Work function, band gap, density of states near the Fermi level and surface energy of films with (010) faces that contain strontium

The table lists the work function, band gap, density of states near the Fermi level and surface energy of 7 films with (010) faces that contain strontium, calculated with PBEsol in VASP 6.6.1.

```
crystal	crystal structure	film	work function (eV)	band gap (eV)	DOS within 0.2 eV of the Fermi level (states/eV per atom)	surface energy (J/m²)
SrHfRu4Si4(010)	C2/m	4.1 Å	4.236	0.000	0.839	2.144
BaSr(010)	Cmmm	6.7 Å	2.503	0.000	1.385	0.380
BaSrCuO3(010)	Imm2	4.0 Å	3.201	0.000	0.745	0.802
SrFeCuO3(010)	Amm2	3.9 Å	3.932	0.000	0.313	0.758
SrAl2Ga2(010)	Imm2	8.9 Å	3.796	0.000	0.443	0.847
SrPb(010)	Cmcm	12.2 Å	2.343	0.000	0.414	0.360
SrLaPd4As4(010)	C2/m	6.5 Å	3.952	0.000	0.513	1.071
```

At the upper end of the range of surface energy lies SrHfRu4Si4(010) with 2.144 J/m². At the lower end lies SrPb(010) with 0.360 J/m². Crystals with a higher surface energy tend to have a larger work function as well. An exception to this tendency is BaSrCuO3(010): its surface energy is higher than that of SrFeCuO3(010) (0.802 J/m² against 0.758 J/m²), yet its work function is smaller (3.201 eV against 3.932 eV).